For this report, 17 crystals that contain sulfur were studied. Their band gap, effective electron mass, volume per atom and density, as calculated with PBE in SIESTA, are shown in the table.

```
crystal       structure  band gap (eV)  electron mass (mₑ)  volume per atom (Å³)  density (g/cm³)
MnCdS2             R-3m          0.384                0.30                  19.0            5.061
Sc2GaInS6         P-3m1          0.407                0.13                  22.9            3.383
Cd3TeSeS             Cc          0.667                0.07                  29.9            5.338
Mg4TeSeS2          Imma          0.771                0.27                  21.3            3.590
NaBiS2         I4_1/amd          0.867                0.15                  24.3            5.054
Zn4Cd4TeSeS6       Fmm2          0.889                0.12                  24.9            4.636
Rb2PtS2            Immm          1.115                0.72                  26.9            5.309
Na3SbSe2S2         Fmm2          1.144                0.76                  26.2            3.272
Mg2Cd2SeS3         P3m1          1.279                0.18                  25.9            3.594
Sc3BePS4          P-43m          1.319                1.22                  19.8            2.830
MgCd3SeS3            Pm          1.350                0.15                  26.5            4.212
CsYSO              Pmm2          1.456                0.46                  30.4            3.680
NaCuH2S2           Pccm          1.755                0.38                  16.6            2.546
Y2MgS4            P-6m2          1.784                0.76                  28.3            2.769
BaS           rock salt          2.390                0.41                  33.4            4.207
La4SeSO4           P2/m          2.702                0.98                  20.6            5.882
Li4C2SO5             C2          3.565                1.93                  11.3            2.000
```

Among these crystals, the band gap is largest for Li4C2SO5 (3.565 eV) and smallest for MnCdS2 (0.384 eV). There is a general tendency for the effective electron mass and the band gap to rise together, so a larger effective electron mass usually comes with a larger band gap. MnCdS2 departs from this tendency: its effective electron mass is larger than that of Zn4Cd4TeSeS6 (0.30 mₑ against 0.12 mₑ), yet its band gap is smaller (0.384 eV against 0.889 eV). Whether all of these crystals can be made is not something these calculations can show. Some of them exist only on paper.